# Calculated mean nearest-neighbour distance and density of states near the Fermi level of crystals of space group Im-3m

The mean nearest-neighbour distance and density of states near the Fermi level of 8 crystals of space group Im-3m were calculated with r2SCAN+rVV10 in the unnamed code and are tabulated below. The mean atomic mass follows directly from the composition and is not a result of the calculations.

| crystal | mean nearest-neighbour distance (Å) | DOS within 0.2 eV of the Fermi level (states/eV per atom) | mean atomic mass (u) |
|---|---|---|---|
| MnFe4Co3 | 2.46 | 0.4 | 56.89 |
| Fe4Co3Ni | 2.45 | 0.8 | 57.36 |
| AlNi4Ge3 | 2.51 | 0.4 | 59.96 |
| Fe4Co3Pd | 2.50 | 0.7 | 63.32 |
| MnNi4Ge3 | 2.50 | 0.4 | 63.45 |
| GaNi4Ge3 | 2.52 | 0.4 | 65.30 |
| InNi4Ge3 | 2.57 | 0.4 | 70.94 |
| Fe4Co3Pt | 2.51 | 0.8 | 74.41 |

Among these crystals the mean nearest-neighbour distance is largest for InNi4Ge3 (2.57 Å) and smallest for Fe4Co3Ni (2.45 Å). The mean nearest-neighbour distance broadly follows the mean atomic mass: crystals whose mean atomic mass is higher mostly have a larger mean nearest-neighbour distance. Although the mean atomic mass of MnNi4Ge3 is higher than that of AlNi4Ge3 (63.45 u against 59.96 u), its mean nearest-neighbour distance is smaller (2.50 Å against 2.51 Å). Along AlNi4Ge3 2.51 Å, GaNi4Ge3 2.52 Å, InNi4Ge3 2.57 Å, with one element descending its group, the mean nearest-neighbour distance grows at every step.